The table lists maximum atomic spin moment, Fermi velocity and mean nearest-neighbour distance for 11 crystals that contain cobalt, calculated with PBE in GPAW. Only the mean atomic mass is not computed here. It is derived from the formula.

| crystal | structure | max. spin moment of an atom (μB) | mean atomic mass (u) | mean Fermi velocity (×10⁵ m/s) | mean nearest-neighbour distance (Å) |
|---|---|---|---|---|---|
| CoNiSn2 | P4/mmm | 0.52 | 88.76 | 3.53 | 2.7425 |
| CoRu | Cmmm | 1.75 | 80.00 | 3.40 | 2.5477 |
| CoPd | WC type | 1.98 | 82.68 | 3.29 | 2.6400 |
| AlCoAg | P3m1 | 1.21 | 64.59 | 3.06 | 2.5554 |
| NbCoNiIr | Pmmm | 0.62 | 100.69 | 2.98 | 2.6366 |
| Fe2CoCu | Pmmm | 2.59 | 58.54 | 2.96 | 2.5011 |
| InCo2Cu | P3m1 | 1.84 | 74.06 | 2.94 | 2.5515 |
| Co2NiPd | Pmmm | 1.87 | 70.74 | 2.67 | 2.4575 |
| CoNi2Pd | F-43m | 2.00 | 70.68 | 2.32 | 2.5213 |
| MgFeCo2 | P4/mmm | 2.62 | 49.50 | 2.27 | 2.4934 |
| CoRu2Sn | Heusler | 1.98 | 94.95 | 2.08 | 2.6823 |

The Fermi velocity tends to fall as the maximum atomic spin moment rises, with some exceptions. The comparison between CoPd and InCo2Cu breaks the pattern. The maximum atomic spin moment is 1.98 μB for CoPd and 1.84 μB for InCo2Cu, but the Fermi velocity of CoPd, 3.29 ×10⁵ m/s, is higher than the 2.94 ×10⁵ m/s found for InCo2Cu. With almost equal maximum atomic spin moment, 2.59 μB for Fe2CoCu and 2.62 μB for MgFeCo2, the two still differ clearly in Fermi velocity, at 2.96 ×10⁵ m/s and 2.27 ×10⁵ m/s. Averaged over the 4 crystals that contain nickel, the maximum atomic spin moment is 1.25 μB, against 2.00 μB for the remaining ones.